Table of Fermi velocity and density of states near the Fermi level for crystals that contain rhenium

For 10 crystals that contain rhenium, Fermi velocity and density of states near the Fermi level were calculated with LDA using FLEUR MaX-R8.1. The results are listed below. Structural relaxation was done separately, with PBEsol, before these runs. The mean atomic mass column is derived from the formula and was not calculated.

| crystal | mean Fermi velocity (×10⁵ m/s) | mean atomic mass (u) | DOS within 0.2 eV of the Fermi level (states/eV per atom) |
|---|---|---|---|
| GaPt2Re (Heusler) | 2.922 | 162 | 1.15 |
| TaRe (P4/nmm) | 3.947 | 184 | 0.65 |
| ReW2 (Fmmm) | 6.760 | 185 | 0.76 |
| Re2Si (I4/mmm) | 6.432 | 134 | 0.42 |
| RuRe (R-3m) | 5.707 | 144 | 0.99 |
| ReMo2 (Fmmm) | 6.536 | 126 | 0.89 |
| NbRe3 (P2/m) | 5.224 | 163 | 0.90 |
| ReW3 (Immm) | 6.268 | 184 | 0.65 |
| GaCo2Re (Heusler) | 1.606 | 93 | 1.80 |
| RuRe (CsCl type) | 3.699 | 144 | 1.86 |

Of all entries, ReW2 shows the highest Fermi velocity and GaCo2Re the lowest: 6.760 ×10⁵ m/s against 1.606 ×10⁵ m/s. In most pairs of crystals, the one with the higher Fermi velocity has the lower density of states near the Fermi level. ReMo2 and TaRe do not fit this pattern. Fermi velocity is higher for ReMo2 (6.536 ×10⁵ m/s against 3.947 ×10⁵ m/s), while its density of states near the Fermi level is higher (0.89 states/eV per atom against 0.65 states/eV per atom).